I calculated the minimum direct gap, mean nearest-neighbour distance and ionisation energy of 8 films that contain tellurium with PBE+D3 in SIESTA 5.4.2, and the table below lists the results.

```
crystal,crystal structure,film,minimum direct gap (eV),mean nearest-neighbour distance (Å),ionisation energy (eV)
ZnHg2Te3(010),Imm2,13.8 Å,0.918,2.719,4.96
Zn3Te2S(10-10),–,"11 Å, S at the surface",1.629,2.478,5.34
Zn3Te2Se(10-10),–,"11 Å, Se at the surface",1.792,2.536,5.39
CdHgTeS(11-20),R3m,4.4 Å,1.821,2.593,5.51
ZnCdTeSe(11-20),R3m,4.3 Å,2.239,2.546,5.59
ZnTe(11-20),wurtzite,8.7 Å,2.309,2.634,5.32
MgZnTe2(11-20),P3m1,8.8 Å,2.454,2.684,5.58
Mg2Zn3Te5(010),R3m,4.4 Å,2.833,2.673,5.65
```

On the whole, the ionisation energy is higher where the minimum direct gap is larger. Compare ZnTe(11-20) with Zn3Te2Se(10-10): the first has the larger minimum direct gap (2.309 eV against 1.792 eV) and still the lower ionisation energy (5.32 eV against 5.39 eV).